**Surface energy, ionisation energy and electron affinity across films with (110) faces that contain antimony**

The table lists the surface energy, ionisation energy and electron affinity of 8 films with (110) faces that contain antimony, calculated with r2SCAN in VASP.

| crystal | crystal structure | film | surface energy (J/m²) | ionisation energy (eV) | electron affinity (eV) |
|---|---|---|---|---|---|
| Hf2InPt2Sb(110) | I-42d | 4.5 Å | 1.69 | 4.1 | 4.0 |
| BeSnSb2(110) | I-42d | 14.9 Å | 0.70 | 4.7 | 4.6 |
| AlSb(110) | zinc blende | 6.6 Å | 0.69 | 5.2 | 4.9 |
| GaSb(110) | zinc blende | 11.0 Å | 0.57 | 4.7 | 4.0 |
| ScNiSb(110) | half-Heusler | 12.8 Å | 1.51 | 3.9 | 3.7 |
| YPtSb(110) | half-Heusler | 4.6 Å | 1.19 | 3.5 | 3.2 |
| In2SbAs(110) | I-42d | 13.4 Å | 0.50 | 4.9 | 4.1 |
| NbFeSb(110) | half-Heusler | 4.2 Å | 1.98 | 4.2 | 4.1 |

Where the surface energy is higher, the ionisation energy is mostly lower. NbFeSb(110) runs against this: its surface energy is higher than that of YPtSb(110) (1.98 J/m² against 1.19 J/m²), but its ionisation energy is higher (4.2 eV against 3.5 eV). The surface energy is highest for NbFeSb(110) (1.98 J/m²) and lowest for In2SbAs(110) (0.50 J/m²).